The table lists formation energy, density and mean nearest-neighbour distance for 7 crystals of four elements. All values were calculated with PBEsol in VASP.

```
crystal	structure	formation energy (eV/atom)	density (g/cm³)	mean nearest-neighbour distance (Å)
GaB3SbP3	R3m	0.02	4.4	2.0846
KNiAgP2	I-4m2	-0.18	5.3	2.5180
SrCaInPd2	Cc	-0.67	6.4	2.8700
ZnCdHgTe3	P3m1	-0.29	6.5	2.7241
Cu2HgSiTe4	I-42m	-0.09	6.6	2.5798
SiGePb2O8	Cmm2	-1.50	8.0	1.8932
Hf2TiPb3O9	Pm	-2.57	9.6	2.0542
```

The formation energy is highest for GaB3SbP3 (0.02 eV/atom) and lowest for Hf2TiPb3O9 (-2.57 eV/atom). Where the density is higher, the formation energy is mostly lower. Cu2HgSiTe4 does not follow this. Its density is higher than that of SrCaInPd2, 6.6 g/cm³ against 6.4 g/cm³. Yet its formation energy is higher: -0.09 eV/atom against -0.67 eV/atom.